I calculated the volumes per atom of 11 crystals that contain boron with revPBE, using VASP 6.6.1, and collect the results in the table below. The mean atomic mass follows from the formula and does not depend on the calculations.

| crystal | volume per atom (Å³) | mean atomic mass (u) |
|---|---|---|
| ZrB (P4/mmm) | 17.5 | 51 |
| ZrB (rock salt) | 14.9 | 51 |
| HfB (rock salt) | 14.3 | 95 |
| BAs (zinc blende) | 14.2 | 43 |
| BAs (P4/mmm) | 13.2 | 43 |
| CaBeBC (P3m1) | 12.5 | 18 |
| BP (wurtzite) | 11.9 | 21 |
| BPO4 (I-4) | 11.3 | 18 |
| HfB2 (P6/mmm) | 10.1 | 67 |
| BN (wurtzite) | 6.0 | 12 |
| BN (zinc blende) | 6.0 | 12 |

On the whole, the mean atomic mass rises with the volume per atom: where the volume per atom is larger, the mean atomic mass is mostly higher too. This does not hold for BAs (zinc blende) and HfB2. Although BAs (zinc blende) has the larger volume per atom (14.2 Å³ against 10.1 Å³), its mean atomic mass (43 u) is lower than that of HfB2 (67 u). A similar volume per atom does not imply a similar mean atomic mass here. The volume per atom of HfB is 14.3 Å³ and that of BAs (zinc blende) is 14.2 Å³, but their mean atomic masses are 95 u and 43 u.